In the table below, 12 crystals of space group I-4m2 are listed together with their band gaps, which were calculated with rSCAN using VASP 6.6.1. All calculations were performed on structures previously relaxed with PBE. The mean atomic mass in the table is not a result of the calculations but follows from the formula.

\begin{tabular}{lrr}
\hline
crystal & band gap (eV) & mean atomic mass (u) \\
\hline
SnBi2Te2S2 & 0.0 & 122.3 \\
In3Sb2P & 0.0 & 103.2 \\
YAl2Ga4SbN8 & 0.0 & 41.0 \\
YCoCuP2 & 0.0 & 54.7 \\
AlGa4Sb5 & 0.3 & 91.5 \\
MgHg2Te2Se & 0.4 & 126.6 \\
AlGa4As5 & 0.9 & 68.0 \\
Na5SrCaP3 & 1.1 & 33.6 \\
YScAl2Ga4N8 & 2.1 & 36.2 \\
GeO2 & 3.9 & 34.9 \\
RbAlH4 & 4.5 & 19.4 \\
CsAlH4 & 5.0 & 27.3 \\
\hline
\end{tabular}

A mean band gap of 0.1 eV is found for the 3 crystals that contain antimony, compared with 2.0 eV for the rest. For most entries, a higher mean atomic mass is accompanied by a smaller band gap.

An exception is found in MgHg2Te2Se and YAl2Ga4SbN8: MgHg2Te2Se has the higher mean atomic mass of the two (126.6 u against 41.0 u), yet its band gap is larger than that of YAl2Ga4SbN8 (0.4 eV against 0.0 eV). AlGa4Sb5 and YCoCuP2 constitute a further counterexample. The higher mean atomic mass is obtained for AlGa4Sb5, at 91.5 u compared with 54.7 u for YCoCuP2. Nevertheless, the band gap of AlGa4Sb5 (0.3 eV) is larger than the 0.0 eV calculated for YCoCuP2.

Calculations of this kind do not show whether all of these crystals can be made, and some of them exist only on paper.